**Calculated band gap, ionisation energy and electron affinity of films with (010) faces that contain bromine**

The table below lists the band gap, ionisation energy and electron affinity of 7 films with (010) faces that contain bromine, all of which were calculated with r2SCAN in VASP 6.6.1. As a preliminary step, the crystal structures had been relaxed with PBEsol, and these structures were then used unchanged.

```
crystal             crystal structure                               film  band gap (eV)  ionisation energy (eV)  electron affinity (eV)
Si2Ge2Br(010)                       –  13 Å, H-capped, Br at the surface            0.5                    5.43                     4.9
In2IBr(010)                      Amm2                             11.6 Å            1.5                    5.02                     3.5
Zr3Si3Br2N6F4(010)                  –             7 Å, Br at the surface            3.2                    6.04                     2.9
CsPbBr3(010)                     Pnma                              9.1 Å            3.6                    6.15                     2.5
Sr2Ca2H7Br(010)                     –            14 Å, Br at the surface            3.6                    6.09                     2.5
InBr(010)                        Cmcm                              6.0 Å            2.7                    5.15                     2.5
Li4BrCl3(010)                    C2/m                              7.3 Å            5.7                    6.91                     1.3
```

The ionisation energy and the band gap broadly rise together: crystals whose ionisation energy is higher usually also have a larger band gap. An exception to the trend appears when Si2Ge2Br(010) is compared with In2IBr(010). The ionisation energy of Si2Ge2Br(010), 5.43 eV, is higher than that of In2IBr(010), 5.02 eV, and still its band gap is smaller, 0.5 eV against 1.5 eV.